# Maximum gap near the Fermi level and defect formation energy computed for a set of point defects in crystals that contain molybdenum

For 9 point defects in crystals that contain molybdenum, the maximum gap near the Fermi level and defect formation energy were calculated with r2SCAN in VASP and are given in the table.

| crystal | crystal structure | defect | max. gap near the Fermi level (eV) | defect formation energy (eV) |
|---|---|---|---|---|
| Ba2ZnMoO6 | Fm-3m | Zn-on-Mo antisite, cell of 40 atoms | 2.28 | 10.09 |
| Na2MoO4 | spinel | Mo vacancy, cell of 27 atoms | 2.19 | 17.22 |
| K2MoO4 | spinel | O interstitial, cell of 29 atoms | 3.52 | 1.10 |
| W2MoSeS5 | – | S vacancy (site 3 of 5), sheet, cell of 26 atoms | 0.95 | 3.06 |
| Ba3SrMo4O16 | P1 | O interstitial, cell of 25 atoms | 3.42 | 1.11 |
| MoPO5 | P4/n | O vacancy (1-fold site), cell of 27 atoms | 1.66 | 4.24 |
| MoO3 | P2_1/c | O interstitial, cell of 33 atoms | 1.28 | 4.57 |
| Li2CuWMoO8 | P1 | Li vacancy (site 2 of 2), cell of 25 atoms | 1.31 | 5.04 |
| WMoO6 | Pc | W interstitial, cell of 33 atoms | 1.91 | -0.18 |

Among these crystals, the maximum gap near the Fermi level is largest for the O interstitial in K2MoO4 (3.52 eV) and smallest for the S vacancy in W2MoSeS5 (0.95 eV). The maximum gap near the Fermi level and the defect formation energy appear unrelated across these crystals. Averaged over the 3 crystals that contain tungsten, the maximum gap near the Fermi level is 1.39 eV. The remaining crystals average 2.39 eV.